## Point defects in crystals that contain silicon: change in volume per atom and distance to the site's neighbours

For 9 point defects in crystals that contain silicon, we calculated the change in volume per atom and distance to the site's neighbours with GFN1-xTB in tblite, and the results are listed in the table.

| crystal | crystal structure | defect | change in volume (%) | mean distance to neighbours (Å) |
|---|---|---|---|---|
| Si3GeSn2 | P3m1 | 25% P | -5.5 | 2.389 |
| Si9Sn5 | R3m | B-doped, cell of 42 atoms | -3.0 | 2.204 |
| Si9Ge5 | R3m | 11.1% Sb | 2.1 | 2.750 |
| Si4Ge7Sn | P3m1 | Sb-doped, cell of 36 atoms | 1.0 | 2.672 |
| Si4GeSn3 | R3m | 25% Al | -0.8 | 2.550 |
| SiGe | R-3m | 7.14% Al, −1% biaxial strain in the (0001) plane | 0.8 | 2.469 |
| Si3SnC4 | R3m | Bi-doped, cell of 32 atoms | 1.8 | 2.167 |
| Si5Sn2Pb | Cm | P-doped, cell of 32 atoms | -2.2 | 2.426 |
| SiC | I-4m2 | Bi-doped, +0.5% biaxial strain in the (001) plane, cell of 32 atoms | 1.4 | 2.169 |

If we sort the table by distance to the site's neighbours, Si9Ge5 with 11.1% Sb comes out on top with 2.750 Å and Bi-doped Si3SnC4 at the bottom with 2.167 Å. For this set of crystals, change in volume per atom and distance to the site's neighbours appear to be unrelated. The 5 crystals that contain germanium have a mean distance to the site's neighbours of 2.566 Å. For the others the mean is 2.242 Å.